Crystals that contain hafnium: minimum direct gaps

We calculated the minimum direct gaps of 9 crystals that contain hafnium with HSE06, using VASP 6.6.1. The table collects the results. Structure relaxation was done separately, with r2SCAN+rVV10. The column with the mean atomic mass needs no calculation. The formula fixes it. These results say nothing about whether every crystal here can actually be made. Some exist only on paper.

```
crystal     structure  mean atomic mass (u)  minimum direct gap (eV)
Hf2TiSe4S2      P-3m1                    87                     0.49
HfPtSe4          C2/m                   115                     1.18
HfPt2SnSe8       P2/m                   110                     1.39
ZrHfSe4          P2/m                    98                     1.27
HfSn2Se3S3         Cm                    83                     1.57
HfS2        CdI2 type                    81                     2.77
HfSnO3            R-3                    69                     4.10
Hf2TiS6         P-31m                    66                     2.02
HfTi2GeO8        Pmm2                    40                     3.87
```

Crystals with a larger minimum direct gap mostly have a lower mean atomic mass. HfPt2SnSe8 and Hf2TiSe4S2 go against this. HfPt2SnSe8 has the larger minimum direct gap, 1.39 eV to 0.49 eV, while its mean atomic mass of 110 u is higher than the 87 u of Hf2TiSe4S2.